This entry gives the calculated band gaps for 19 crystals of space group R3m that contain tellurium, obtained with r2SCAN in GPAW 26.7.0. The calculations use crystal structures relaxed beforehand with another method, PBEsol. The formula gives the mean atomic mass directly. It is not an outcome of the calculations.

| crystal | band gap (eV) | mean atomic mass (u) |
|---|---|---|
| NaPTeSe | 0.9 | 65 |
| Zn2TeS | 0.8 | 73 |
| NaSbTeSe | 1.1 | 88 |
| Rb2TeI3Cl3 | 2.0 | 87 |
| Hg2TeS | 0.0 | 140 |
| ZnCdTe2 | 1.3 | 108 |
| TaCu3Te3Se | 1.2 | 104 |
| Cd2TeSe | 0.7 | 108 |
| HgPbTeS | 0.3 | 142 |
| GeSn3Te4 | 0.2 | 117 |
| MgZnTe2 | 1.9 | 86 |
| SnTe | 0.0 | 123 |
| Tl3SbTe3 | 0.5 | 160 |
| HgZnTe2 | 0.5 | 130 |
| Ca2TeSe | 3.1 | 72 |
| ZnCdTeSe | 1.3 | 96 |
| AgInTe2 | 0.0 | 119 |
| ScAlTeC | 1.0 | 53 |
| GeTe | 0.4 | 100 |

Averaged over the 3 crystals that contain mercury, the band gap is 0.3 eV. The remaining crystals average 1.0 eV. A larger band gap generally goes along with a lower mean atomic mass in this table, although the trend is not strict. Against the trend, the mean atomic mass of ZnCdTe2 is higher than that of Zn2TeS, 108 u against 73 u, although its band gap is larger, 1.3 eV against 0.8 eV.

These calculations say nothing about whether every crystal listed here can be made, and some are known only on paper.